### Minimum optical phonon frequency and volume per atom for a set of crystals of space group Fd-3m

Listed here are the minimum optical phonon frequency and volume per atom of 14 crystals of space group Fd-3m, as obtained from PET-OMat-S calculations run in UPET 0.3.1. The mean atomic mass column needs no calculation, since it follows from the formula alone.

| crystal | min. optical phonon at Γ (cm⁻¹) | volume per atom (Å³) | mean atomic mass (u) |
|---|---|---|---|
| CdCu | 93 | 16.47 | 88 |
| NaAu | 49 | 20.63 | 110 |
| Zn3O4 | 114 | 11.13 | 37 |
| KTlO2 | −171 | 28.88 | 69 |
| CsMo2O6 | −962 | 15.68 | 47 |
| MgZn | 94 | 18.02 | 45 |
| ZnAu | 88 | 16.53 | 131 |
| Hg2Re2O7 | 55 | 13.11 | 81 |
| HfS2 | 44 | 23.23 | 81 |
| LiIn | 113 | 20.49 | 61 |
| NaRhO2 | 167 | 11.09 | 39 |
| Al2Si2O7 | −191 | 8.52 | 20 |
| V2C | 187 | 11.17 | 38 |
| La2Ti2O7 | −137 | 13.11 | 44 |

The largest volume per atom in the table belongs to KTlO2, at 28.88 Å³. The smallest belongs to Al2Si2O7, at 8.52 Å³. If one sorts the crystals by volume per atom, the mean atomic mass mostly increases along with it: a larger volume per atom tends to come with a higher mean atomic mass. One exception is KTlO2. Its volume per atom is larger than that of ZnAu (28.88 Å³ against 16.53 Å³), and still its mean atomic mass, at 69 u, is lower than that of ZnAu, at 131 u. Compare NaAu and LiIn. Their volume per atom is close (20.63 Å³ against 20.49 Å³), their mean atomic mass is not (110 u against 61 u). The table lists the phonon frequencies. A value below zero should be understood as an imaginary frequency, which shows that this form of the structure is not stable.